The densities of 16 crystals that contain niobium were calculated with PBE in VASP and are tabulated below. The mean atomic mass follows directly from the composition and is not a result of the calculations.

```
crystal	structure	density (g/cm³)	mean atomic mass (u)
YNbZn2O6	Cc	5.0	41
TaNbVN3	Pm	9.9	61
KLiTaNbO6	R3	5.3	42
HfNb3O8	C2/m	6.6	49
HfNbCo4Si4	Cmmm	7.9	62
LaNbSn2O6	C2/m	5.9	57
HfNbFe4	F-43m	10.0	82
NbSi2C3	Imm2	4.4	31
NbSiN2	P3m1	5.6	37
KNa3Ta2Nb2O12	P-4m2	5.5	42
TaNbSb2O10	Pm	5.7	48
SrNbRu2Si2	P4mm	6.0	73
TiNb2N3	P-3m1	7.3	46
NaNbO2	P-6m2	5.3	37
HfTaNb4N6	P3m1	10.3	68
ZrNb5N6	C2/m	8.0	53
```

The density ranges from 4.4 g/cm³ for NbSi2C3 to 10.3 g/cm³ for HfTaNb4N6. Density and mean atomic mass tend to rise together, a higher density mostly going with a higher mean atomic mass. ZrNb5N6 departs from this: its density is higher than that of SrNbRu2Si2 (8.0 g/cm³ against 6.0 g/cm³), yet its mean atomic mass is lower (53 u against 73 u). Although the atoms of SrNbRu2Si2 are heavier than those of ZrNb5N6, each occupies 20.1 Å³ against 11.0 Å³, which makes SrNbRu2Si2 the less dense crystal. For the 4 crystals that contain hafnium, the mean density is 8.7 g/cm³, against 6.2 g/cm³ for the others. The density of TaNbVN3 (9.9 g/cm³) is close to that of HfNbFe4 (10.0 g/cm³), while the mean atomic mass is 61 u and 82 u respectively.